We calculated the mean nearest-neighbour distance, density and maximum zone-centre phonon frequency without LO shift of 17 crystals that contain phosphorus with WC in GPAW 26.7.0, and the results are listed below. The mean atomic mass is fixed by the formula, so it is not a calculated result like the rest.

| crystal | structure | mean nearest-neighbour distance (Å) | mean atomic mass (u) | density (g/cm³) | max. phonon at Γ, no LO shift (cm⁻¹) |
|---|---|---|---|---|---|
| Al4As3P | Amm2 | 2.4179 | 45.5 | 3.39 | 400.3 |
| AlB2AsP2 | I-4m2 | 2.0827 | 30.9 | 3.42 | 692.7 |
| Al3As2P | P3m1 | 2.4133 | 43.6 | 3.28 | 426.4 |
| AlP | wurtzite | 2.3676 | 29.0 | 2.35 | 433.2 |
| Ga2AsP | R3m | 2.3972 | 61.3 | 4.68 | 356.7 |
| AlInAsP | Pmm2 | 2.4501 | 61.9 | 4.29 | 400.6 |
| Ga3AsP2 | P3m1 | 2.3867 | 57.7 | 4.48 | 371.6 |
| NbP | rock salt | 2.5155 | 61.9 | 6.46 | 296.2 |
| InB3P4 | P-43m | 2.0904 | 33.9 | 3.85 | 647.2 |
| AlGaPN | R3m | 2.0837 | 35.4 | 3.83 | 554.9 |
| AlP | zinc blende | 2.3700 | 29.0 | 2.35 | 434.6 |
| Al3AsP2 | P3m1 | 2.3830 | 36.3 | 2.83 | 434.4 |
| Ag3P | ReO3 type | 2.3644 | 88.6 | 5.57 | 370.0 |
| SrLiGaP2 | I-4m2 | 2.6190 | 45.2 | 3.85 | 438.5 |
| AlGaB2P4 | P-42m | 2.1108 | 30.3 | 3.20 | 668.4 |
| Mg3P2 | P-3m1 | 2.5805 | 27.0 | 2.33 | 337.2 |
| CaGa2P2 | P6_3/mmc | 2.5263 | 48.3 | 3.84 | 328.1 |

Looking down the maximum zone-centre phonon frequency without LO shift column, the largest value belongs to AlB2AsP2 (692.7 cm⁻¹) and the smallest to NbP (296.2 cm⁻¹). A higher maximum zone-centre phonon frequency without LO shift mostly goes with a smaller mean nearest-neighbour distance in this table, although the trend is not strict. SrLiGaP2 goes against this: its maximum zone-centre phonon frequency without LO shift is higher than that of Ag3P (438.5 cm⁻¹ against 370.0 cm⁻¹), yet its mean nearest-neighbour distance is larger (2.6190 Å against 2.3644 Å). On average, the maximum zone-centre phonon frequency without LO shift is 669.4 cm⁻¹ for the 3 crystals that contain boron and 398.8 cm⁻¹ for the rest.